### The mean nearest-neighbour distance, maximum zone-centre phonon frequency without LO shift and minimum optical phonon frequency of crystals that contain selenium

We computed the mean nearest-neighbour distance, maximum zone-centre phonon frequency without LO shift and minimum optical phonon frequency of 19 crystals that contain selenium at the LDA level in CP2K, and the table gathers the values. The mean atomic mass needs no calculation beyond the formula of each crystal.

```
crystal,mean nearest-neighbour distance (Å),mean atomic mass (u),"max. phonon at Γ, no LO shift (cm⁻¹)",min. optical phonon at Γ (cm⁻¹)
Ga2CuPSe2 (I-4m2),2.3500,65.32,362.83,62
ZnAlGaSe4 (I-4),2.3983,68.28,374.98,82
ZnInCuSe3 (Cm),2.4120,80.11,236.36,55
GaSe (R3m),2.4281,74.35,312.36,58
Al2GeSe (I-42d),2.4346,51.39,391.61,84
MoSe2 (R3m),2.5110,84.63,351.95,173
Hg5Se2S3 (R3m),2.5455,125.71,281.46,17
In2SeS (P-6m2),2.5673,85.17,282.31,19
MoTeSe (R3m),2.5841,100.84,321.77,141
MoTeSe (P-6m2),2.5986,100.84,340.11,27
TiSnSe4 (P-3m1),2.6078,80.41,276.60,26
Al2Ge2Se5 (P-3m1),2.6110,66.01,354.39,-39
Cd3HgSe4 (P-43m),2.6178,106.71,192.08,28
In4Te2SeS (P3m1),2.6883,103.19,234.05,19
TeSe3 (P4/mmm),2.8645,91.13,172.93,63
Sn3Se2S (Immm),2.8913,91.02,174.74,-58
Cs4TiSe4 (P-43m),2.8943,99.49,340.10,25
SnBi2Te2Se2 (R3m),2.9457,135.69,166.00,38
SnPbTeSe (R3m),3.0095,133.12,128.48,27
```

The maximum zone-centre phonon frequency without LO shift ranges from 128.48 cm⁻¹ for SnPbTeSe to 391.61 cm⁻¹ for Al2GeSe. Crystals with a higher maximum zone-centre phonon frequency without LO shift mostly show a lower mean atomic mass, although not every pair need follow this. One departure concerns MoTeSe (P-6m2) and ZnInCuSe3. With 340.11 cm⁻¹, MoTeSe (P-6m2) has a higher maximum zone-centre phonon frequency without LO shift than ZnInCuSe3 with 236.36 cm⁻¹, but its mean atomic mass is higher: 100.84 u compared with 80.11 u. A negative number among the phonon frequencies in the table marks an imaginary frequency, and thus a structure that is not stable in this form. The calculations do not establish that every crystal in this set can be made. Some exist only on paper.